This table gives the formation energy and effective hole mass of 12 crystals of four elements. The figures were calculated, using WC within SIESTA 5.4.2. Calculations of this kind do not show whether all of these crystals can actually be made, and some of them exist only on paper.

| crystal | structure | formation energy (eV/atom) | hole mass (mₑ) |
|---|---|---|---|
| KNaGa2O4 | P-1 | -1.9456 | 2.093 |
| SiGeSn2O8 | Pmmm | -1.7050 | 1.770 |
| Ti2SiGeO8 | Immm | -2.6852 | 1.652 |
| Ba3Ti2PbO9 | Cmmm | -2.9048 | 1.330 |
| Sr3HfTi2O9 | P-3m1 | -3.5394 | 1.153 |
| Zr2HfPb3O9 | Pm | -2.6471 | 0.551 |
| MgZnCdS3 | P3m1 | -0.9614 | 0.446 |
| Zn3Cd2Se2S3 | R3m | -0.6337 | 0.347 |
| KLiCu2Te2 | P-3m1 | -0.5321 | 0.249 |
| ZnCd3Se2S2 | Pm | -0.6097 | 0.236 |
| Mg3Hg2SeS4 | R3m | -0.9553 | 0.227 |
| Al3Ga2As4P | Imm2 | -0.4306 | 0.198 |

There is a tendency, rather than a strict rule, for a higher formation energy to accompany a smaller effective hole mass. Compare KNaGa2O4 with Sr3HfTi2O9. The formation energy is -1.9456 eV/atom for KNaGa2O4 and -3.5394 eV/atom for Sr3HfTi2O9, so KNaGa2O4 has the higher formation energy, but its effective hole mass is larger: 2.093 mₑ against 1.153 mₑ.

For the formation energy, the extremes are Al3Ga2As4P (-0.4306 eV/atom) and Sr3HfTi2O9 (-3.5394 eV/atom), the former being the highest and the latter the lowest. Compare Ti2SiGeO8 and Zr2HfPb3O9: their formation energies are almost equal, at -2.6852 eV/atom and -2.6471 eV/atom, whereas their effective hole masses differ markedly, at 1.652 mₑ and 0.551 mₑ. If we separate out the 3 crystals that contain titanium, their mean formation energy comes to -3.0431 eV/atom, compared with -1.1578 eV/atom for the rest.